**Selected sheets that contain sulfur and their calculated electron affinity and effective electron mass**

This table gives calculated values of the electron affinity and effective electron mass for 10 sheets that contain sulfur. The calculations used LDA and were carried out in SIESTA 5.4.2. The atomic positions and cell shapes were taken from earlier relaxations carried out with PBE+D3(BJ).

```
crystal,form,electron affinity (eV),electron mass (mₑ)
Hf4TiS10,single layer,5.8,0.5
ZrHfSe2S2,single layer,5.5,0.4
GaS,4 layers,4.1,0.4
MoSeS,2 layers,3.9,0.5
Pd3P2S8,single layer,4.6,1.7
PtSnSe2S2,2 layers,5.0,0.5
SnSeS,2 layers,5.6,0.3
In2SeS,2 layers,4.8,0.2
WMoS4,single layer,4.2,0.4
WSeS,single layer,4.0,0.4
```

The electron affinity does not follow the effective electron mass in any recognizable way across the crystals listed. The electron affinity ranges from 3.9 eV for MoSeS to 5.8 eV for Hf4TiS10.